### Poisson's ratio, elastic constant C44, elastic constant C11 and density of states near the Fermi level of crystals of two elements

For 10 crystals of two elements we calculated Poisson's ratio, elastic constant C44, elastic constant C11 and density of states near the Fermi level with PBE, using SIESTA 5.4.2, and collected the results in the table.

| crystal | structure | Poisson's ratio | C44 (GPa) | C11 (GPa) | DOS within 0.2 eV of the Fermi level (states/eV per atom) |
|---|---|---|---|---|---|
| AuBi2 | fluorite | 0.44 | 5.2 | 89 | 0.28 |
| LaTe | rock salt | 0.34 | 6.8 | 144 | 0.69 |
| Al3Co | P4/mmm | 0.36 | 12.1 | 218 | 0.46 |
| In2Pt | antifluorite | 0.37 | 25.7 | 116 | 0.40 |
| Ir2P | antifluorite | 0.36 | 38.4 | 585 | 0.31 |
| Al2Au | antifluorite | 0.33 | 47.5 | 138 | 0.30 |
| TaMo | CsCl type | 0.35 | 67.7 | 387 | 0.64 |
| TaC | rock salt | 0.23 | 181.1 | 729 | 0.32 |
| FeIr3 | Cu3Au type | 0.28 | 183.2 | 386 | 1.12 |
| PtIr3 | Cu3Au type | 0.29 | 192.7 | 468 | 1.33 |

In most pairs, the crystal with the higher elastic constant C11 also has the higher elastic constant C44. Ir2P and FeIr3 go against this. The elastic constant C11 is 585 GPa for Ir2P and 386 GPa for FeIr3, while the elastic constant C44 is 38.4 GPa for Ir2P and 183.2 GPa for FeIr3, so Ir2P has the lower elastic constant C44 despite its higher elastic constant C11. LaTe and In2Pt also go against the tendency. The elastic constant C11 of LaTe is higher, at 144 GPa compared with 116 GPa for In2Pt, but its elastic constant C44 is lower, with 6.8 GPa against 25.7 GPa. For the elastic constant C11, the two ends of the table are AuBi2 at 89 GPa and TaC at 729 GPa. For the 3 crystals that contain iridium, the mean elastic constant C11 is 480 GPa. For all other crystals it is 260 GPa. For TaMo and FeIr3 the elastic constant C11 is almost the same, 387 GPa and 386 GPa, but the elastic constants C44 differ clearly, at 67.7 GPa and 183.2 GPa.